This table gives calculated density, maximum atomic spin moment and mean nearest-neighbour distance for 6 crystals that contain sulfur. The method is PBE, and the program is VASP 6.6.1.

<table>
<tr><th>crystal</th><th>density (g/cm³)</th><th>max. spin moment of an atom (μB)</th><th>mean nearest-neighbour distance (Å)</th></tr>
<tr><td>SrMnS3 (P6_3mc)</td><td>3.8</td><td>2.8</td><td>2.52</td></tr>
<tr><td>Cr4AlAgS8 (F-43m)</td><td>3.8</td><td>2.9</td><td>2.35</td></tr>
<tr><td>BaCoSO (Cmcm)</td><td>5.2</td><td>2.3</td><td>2.27</td></tr>
<tr><td>Na5MnSO2 (P4/mmm)</td><td>2.2</td><td>3.8</td><td>2.25</td></tr>
<tr><td>MnMoCS (P-6m2)</td><td>6.8</td><td>2.4</td><td>2.19</td></tr>
<tr><td>CrPS2O2 (Cmmm)</td><td>3.8</td><td>2.9</td><td>1.95</td></tr>
</table>

Of all entries, MnMoCS shows the highest density and Na5MnSO2 the lowest density. Crystals with a larger maximum atomic spin moment mostly have a lower density. Compare MnMoCS with BaCoSO: a larger maximum atomic spin moment for MnMoCS (2.4 μB against 2.3 μB) comes with a higher density (6.8 g/cm³ against 5.2 g/cm³).